# Table of crystals that contain cadmium with minimum direct gap and effective electron mass

Below are 13 crystals that contain cadmium. Their minimum direct gap and effective electron mass were calculated with WC. The program was SIESTA 5.4.2. These calculations start from structures relaxed with PBE.

```
crystal,minimum direct gap (eV),electron mass (mₑ)
MgCd2Te2Se (P3m1),0.8,0.09
MgZnCd2Se4 (I-4),1.1,0.10
Zn2CdSeS2 (P3m1),0.6,0.11
MgCd4TeS4 (I-4m2),0.7,0.11
Cd2SiSnN4 (Pc),0.6,0.13
Zn2Ga2CdGeO8 (Cm),0.6,0.15
Mg2ZnCdO4 (Cm),1.1,0.21
Mg2ZnCdO4 (P4mm),1.7,0.23
Li2Nb2CdO7 (I4/mmm),2.1,0.42
ZnCdC2O6 (R-3),4.0,0.68
CaCdC2O6 (R-3),4.0,0.83
Mn2CdO4 (Fddd),0.9,0.85
MgCdC2O6 (R-3),4.2,0.87
```

No crystal in the table has an effective electron mass above that of MgCdC2O6, which is 0.87 mₑ. No crystal has one below that of MgCd2Te2Se, which is 0.09 mₑ. Crystals with a larger minimum direct gap mostly have a larger effective electron mass as well. Compare MgZnCd2Se4 with Zn2Ga2CdGeO8. MgZnCd2Se4 has a minimum direct gap of 1.1 eV, Zn2Ga2CdGeO8 one of 0.6 eV. Still, MgZnCd2Se4 has a smaller effective electron mass, with 0.10 mₑ against 0.15 mₑ. Group the crystals by whether they contain carbon. There are 3 that do, with a mean effective electron mass of 0.79 mₑ. The others have a mean effective electron mass of 0.24 mₑ.

Calculations of this kind do not show whether all of these crystals can be made. Some of them exist only on paper.